Maximum gap near the Fermi level, distance to the site's neighbours and change in volume per atom of point defects in crystals that contain sulfur

This entry covers 7 point defects in crystals that contain sulfur. Their maximum gap near the Fermi level, distance to the site's neighbours and change in volume per atom come from r2SCAN+rVV10 calculations run in the unnamed code.

| crystal | crystal structure | defect | max. gap near the Fermi level (eV) | mean distance to neighbours (Å) | change in volume (%) |
|---|---|---|---|---|---|
| GeS | Pnma | Cu-doped, cell of 32 atoms | 1.3 | 2.202 | -0.548 |
| ZnS | P6_3mc | Hg-doped, cell of 32 atoms | 2.4 | 2.499 | 1.791 |
| PtS2 | CdI2 type | 2.78% Sb | 0.3 | 2.615 | -1.230 |
| HfS2 | CdI2 type | Te-doped, cell of 27 atoms | 1.5 | 2.620 | 1.355 |
| MoS2 | P6_3/mmc | Cr-doped, cell of 24 atoms | 0.7 | 2.324 | -1.156 |
| SnS2 | CdI2 type | Te-doped, cell of 27 atoms | 1.3 | 2.661 | 1.047 |
| AlAgS2 | P3m1 | 25% Se | 1.7 | 2.479 | 3.994 |

Hg-doped ZnS has the largest maximum gap near the Fermi level in the table, at 2.4 eV, and PtS2 with 2.78% Sb the smallest, at 0.3 eV. Crystals with a larger change in volume per atom mostly have a larger maximum gap near the Fermi level as well. AlAgS2 with 25% Se and Hg-doped ZnS go against this: AlAgS2 with 25% Se has a change in volume per atom of 3.994 % and Hg-doped ZnS one of 1.791 %, but the maximum gap near the Fermi level is 1.7 eV for AlAgS2 with 25% Se and 2.4 eV for Hg-doped ZnS, so that of AlAgS2 with 25% Se is smaller.